The table lists the outward shift of the neighbours, defect formation energy, maximum shift of a host atom and gap between filled and empty levels of 9 point defects in crystals that contain gallium, calculated with PBEsol in VASP.

| crystal | crystal structure | defect | mean outward shift of neighbours (Å) | defect formation energy (eV) | max. shift of a host atom (Å) | gap between filled and empty levels (eV) |
|---|---|---|---|---|---|---|
| GaInSbP | Pmm2 | In-on-P antisite, cell of 32 atoms | 0.18 | 1.444 | 0.306 | 0.000 |
| GaIn3As2P2 | Pm | In-on-Ga antisite, cell of 32 atoms | 0.14 | 0.063 | 0.149 | 0.000 |
| Sc3AlGaN5 | I4mm | Sc-on-Al antisite, cell of 50 atoms | 0.08 | -2.125 | 0.120 | 0.211 |
| AlGaO3 | R-3 | Ga-on-Al antisite, cell of 40 atoms | 0.05 | 3.062 | 0.068 | 3.924 |
| GaP | R-3m | P-on-Ga antisite, +0.75% biaxial strain in the (0001) plane, cell of 28 atoms | 0.04 | 1.489 | 0.146 | 0.144 |
| AlGaIn2As4 | Pmm2 | Al-on-Ga antisite, cell of 32 atoms | 0.00 | -0.262 | 0.006 | 0.288 |
| AlGaIn2O6 | R3 | Ga-on-In antisite (site 2 of 2), cell of 40 atoms | -0.11 | -0.555 | 0.163 | 2.125 |
| Ga3AsP2 | I-4m2 | Ga vacancy (next to 2 As and 2 P), cell of 29 atoms | -0.30 | 3.656 | 0.446 | 0.000 |
| Ga2In2AsP3 | Pmm2 | In vacancy (next to 2 As and 2 P), cell of 31 atoms | -0.37 | 3.213 | 0.575 | 0.000 |

For the rest of the table the mean gap between filled and empty levels is 1.637 eV, compared with 0.029 eV for the 5 crystals that contain phosphorus. As the gap between filled and empty levels increases, the maximum shift of a host atom mostly decreases. The Ga-on-In antisite in AlGaIn2O6 and the Sc-on-Al antisite in Sc3AlGaN5 run against this tendency: the Ga-on-In antisite in AlGaIn2O6 has the larger gap between filled and empty levels (2.125 eV against 0.211 eV), yet its maximum shift of a host atom is larger, 0.163 Å against 0.120 Å. Only neutral defects are considered. Atoms are exchanged with the pure elements in the energies given.